Computed effective electron mass, minimum direct gap and effective hole mass for crystals of space group P3m1

I computed the effective electron mass, minimum direct gap and effective hole mass for 6 crystals of space group P3m1 with mBJ, using VASP, and collect the results in the following table. The structures used here had already been relaxed with PBEsol. Unlike the other columns, the mean atomic mass comes from the formula and not from any calculation.

| crystal | electron mass (mₑ) | mean atomic mass (u) | minimum direct gap (eV) | hole mass (mₑ) |
|---|---|---|---|---|
| Mg3Cd5O8 | 0.48 | 48 | 1.6 | 1.47 |
| B3SbAsP | 0.33 | 43 | 2.0 | 0.29 |
| Mg3ZnSe2S2 | 0.32 | 45 | 3.6 | 0.84 |
| AlGaInP3 | 0.20 | 51 | 2.0 | 0.35 |
| AlGaInAs3 | 0.10 | 73 | 1.0 | 0.21 |
| AlGaInSb3 | 0.06 | 96 | 0.5 | 0.13 |

The effective electron mass is largest for Mg3Cd5O8, with 0.48 mₑ, and smallest for AlGaInSb3, with 0.06 mₑ. The effective electron mass and the mean atomic mass tend to move in opposite directions: where the effective electron mass is larger, the mean atomic mass is mostly lower. I note an exception in Mg3Cd5O8 and B3SbAsP: Mg3Cd5O8 has the larger effective electron mass (0.48 mₑ, against 0.33 mₑ for B3SbAsP), while its mean atomic mass of 48 u is higher than the 43 u of B3SbAsP. In the series AlGaInP3 0.20 mₑ, AlGaInAs3 0.10 mₑ, AlGaInSb3 0.06 mₑ, one element moves down its group and the effective electron mass decreases every time. Averaged over the 3 crystals that contain indium, the effective electron mass is 0.12 mₑ. The remaining crystals average 0.38 mₑ.